Crystals that contain silver: volume per atom, product of resistivity and mean free path, density and basal-plane Drude plasma energy

Calculations with PBEsol in GPAW 26.7.0 provided the volume per atom, product of resistivity and mean free path, density and basal-plane Drude plasma energy of 14 crystals that contain silver, which are summarized in the table below.

```
crystal,structure,volume per atom (Å³),resistivity × mean free path (×10⁻¹⁶ Ω m²),density (g/cm³),basal-plane Drude plasma energy (eV)
Al4Ag,I4/m,16.4,7.2,4.36,9.02
AlAg,R-3m,16.2,8.5,6.91,8.50
AlAg,I4_1/amd,16.3,8.6,6.88,8.25
NiCu2Ag,P4mm,12.5,8.7,9.77,5.81
Cu2AgPt,P4mm,13.6,9.1,13.09,6.98
AgAu2,I4/mmm,17.0,9.1,16.31,8.18
AgAu,P4/mmm,16.9,9.3,14.96,8.44
AgAu2Sn,P-6m2,21.2,9.7,12.15,7.20
TiAgRu2,I-4m2,14.4,11.4,10.31,4.14
AlCoAg,I4mm,13.5,11.8,7.97,4.50
AlAg,WC type,16.2,12.6,6.90,6.68
ZrAg,P4/nmm,19.3,12.7,8.56,4.70
TiAg,P4/nmm,16.6,13.1,7.79,4.33
TaAlCuAg,P4mm,15.0,14.7,10.50,5.19
```

There is a general tendency for the basal-plane Drude plasma energy to be lower in crystals whose product of resistivity and mean free path is larger. Not every pair follows the rule. For TaAlCuAg the product of resistivity and mean free path is 14.7 ×10⁻¹⁶ Ω m² and for TiAgRu2 it is 11.4 ×10⁻¹⁶ Ω m², yet the basal-plane Drude plasma energy of TaAlCuAg (5.19 eV) is higher than that of TiAgRu2 (4.14 eV). The same kind of deviation is seen between AgAu and NiCu2Ag. The product of resistivity and mean free path of AgAu is larger than that of NiCu2Ag (9.3 ×10⁻¹⁶ Ω m² and 8.7 ×10⁻¹⁶ Ω m²), and yet the basal-plane Drude plasma energy of AgAu is higher, at 8.44 eV against 5.81 eV. The 3 crystals that contain gold have a mean basal-plane Drude plasma energy of 7.94 eV, the others one of 6.19 eV. Of all entries, TiAgRu2 shows the lowest basal-plane Drude plasma energy, 4.14 eV, and Al4Ag the highest, 9.02 eV. AlAg (I4_1/amd) and NiCu2Ag have nearly the same product of resistivity and mean free path (8.6 ×10⁻¹⁶ Ω m² and 8.7 ×10⁻¹⁶ Ω m²), but their basal-plane Drude plasma energy differs clearly: 8.25 eV against 5.81 eV.